**Bulk modulus, longitudinal speed of sound and heat capacity at 300 K of crystals of space group Imm2**

Values of bulk modulus, longitudinal speed of sound and heat capacity at 300 K are given for 9 crystals of space group Imm2. All were obtained from PET-OMAD-S calculations performed with UPET.

| crystal | bulk modulus (GPa) | longitudinal speed of sound (km/s) | isobaric heat capacity at 300 K (J/(K·mol of atoms)) |
|---|---|---|---|
| B3P2N | 201.9 | 11.604 | 13.68 |
| SiC | 183.5 | 10.629 | 14.92 |
| Al3AsP2 | 77.6 | 6.789 | 21.24 |
| Ga2InP3 | 73.2 | 5.275 | 22.30 |
| AlGaInAs3 | 61.1 | 4.542 | 23.18 |
| AlIn2As3 | 57.3 | 4.294 | 23.36 |
| Ga3Sb2P | 56.4 | 4.334 | 23.38 |
| Ga2InSb3 | 45.4 | 3.661 | 24.06 |
| BaSrLi2P2 | 41.0 | 4.775 | 22.97 |

Crystals with a higher heat capacity at 300 K generally have a lower bulk modulus. Although AlIn2As3 has a higher heat capacity at 300 K than BaSrLi2P2 (23.36 J/(K·mol of atoms) and 22.97 J/(K·mol of atoms)), its bulk modulus of 57.3 GPa is higher than the 41.0 GPa of BaSrLi2P2. The highest and lowest values of the bulk modulus are those of B3P2N (201.9 GPa) and BaSrLi2P2 (41.0 GPa).